For 11 films with (11-20) faces, we calculated the minimum direct gap and surface energy with r2SCAN, running VASP. Here is what came out.

| crystal | crystal structure | film | minimum direct gap (eV) | surface energy (J/m²) |
|---|---|---|---|---|
| Al2O3(11-20) | R3m | 10.6 Å | 4.3 | 1.711 |
| KLuS2(11-20) | R-3m | 4.0 Å | 3.5 | 0.561 |
| NaNbO3(11-20) | R3c | 8.2 Å | 3.4 | 1.124 |
| CdZnS2(11-20) | R3m | 11.8 Å | 2.3 | 0.417 |
| Al3GaBiAs3(11-20) | R3m | 4.1 Å | 2.1 | 0.504 |
| LaCuO2(11-20) | R-3m | 5.8 Å | 2.0 | 0.884 |
| GaP(11-20) | wurtzite | 5.7 Å | 1.7 | 0.867 |
| ZnHgTeSe(11-20) | P3m1 | 10.8 Å | 1.1 | 0.205 |
| In5P3N2(11-20) | R3m | 5.8 Å | 0.8 | 0.696 |
| ZnMoN2(11-20) | P6_3/mmc | 5.8 Å | 0.3 | 2.651 |
| LiTaO2(11-20) | P6_3/mmc | 7.2 Å | 0.3 | 2.443 |

Across these crystals, the surface energy does not follow the minimum direct gap in any obvious direction.